The table below lists maximum shift of a host atom and outward shift of the neighbours for 11 point defects in crystals that contain tellurium, all calculated with r2SCAN+rVV10 in the unnamed code.

| crystal | crystal structure | defect | max. shift of a host atom (Å) | mean outward shift of neighbours (Å) |
|---|---|---|---|---|
| WTeS | P-6m2 | W vacancy (next to 6 S), cell of 35 atoms | 0.23 | 0.195 |
| ZrMoTe4 | P2_1/m | Te vacancy (site 4 of 4), cell of 23 atoms | 0.21 | 0.149 |
| Tl2HgSiTe4 | I-42m | Hg vacancy, cell of 31 atoms | 0.17 | -0.022 |
| Ga2GeSb2Te7 | P3m1 | Te-on-Sb antisite (site 2 of 2), cell of 36 atoms | 0.07 | 0.012 |
| Ga2In2TeSe3 | R3m | Te-on-Se antisite (site 3 of 3), cell of 32 atoms | 0.07 | 0.072 |
| PdPtTe4 | P2_1/c | Pt vacancy, cell of 23 atoms | 0.10 | 0.000 |
| Zn3Te2Se | I-4m2 | Se vacancy, cell of 29 atoms | 0.77 | 0.007 |
| GaGe3BiTe6 | R3m | Te vacancy (site 2 of 6), cell of 32 atoms | 0.33 | 0.329 |
| Sc2Ge2Te5 | P-3m1 | Te vacancy (next to 3 Ge and 3 Sc), cell of 35 atoms | 0.65 | -0.199 |
| Ge4Sb2Te7 | R-3m | Te-on-Sb antisite, cell of 52 atoms | 0.13 | 0.035 |
| InGe2SbTe5 | P3m1 | Ge vacancy (site 2 of 2), cell of 35 atoms | 0.20 | -0.096 |

Of the crystals listed, the Te vacancy in GaGe3BiTe6 has the largest outward shift of the neighbours, 0.329 Å, and the Te vacancy in Sc2Ge2Te5 the smallest, -0.199 Å. Across these crystals, maximum shifts of a host atom and outward shifts of the neighbours vary without evident connection. The 3 crystals that contain gallium have a mean outward shift of the neighbours of 0.138 Å. The others average 0.009 Å.